Calculations with PBEsol in Quantum ESPRESSO supply the net spin moments per atom of 10 crystals of three elements, and the table collects the results. Before these calculations, the crystal structures had been relaxed with a different method, namely PBE. While the other values are calculated, the mean atomic mass simply follows from the chemical formula of each crystal.

```
crystal           mean atomic mass (u)  net moment per atom (μB)
MgV2O4 (Cmcm)                    27.17                       0.5
Na2RuO3 (C2/m)                   32.51                       0.3
Fe2Ag3Pd3 (P4mm)                 94.32                       1.0
LaTiO3 (P-3m1)                   46.95                       0.0
LiNiO2 (Fd-3m)                   24.41                       0.2
RuBC (P-6m2)                     41.30                       0.2
Ti3NbO8 (C222)                   30.37                       0.0
CoNi2Pt (R3m)                    92.85                       0.8
TiNbO4 (I-4m2)                   34.13                       0.1
VWSb2 (P-3m1)                   119.58                       0.2
```

Averaged over the 3 crystals that contain titanium, the net spin moment per atom comes to 0.0 μB. The remaining crystals give a mean of 0.5 μB. In this table, the net spin moment per atom and the mean atomic mass show no clear relation to each other.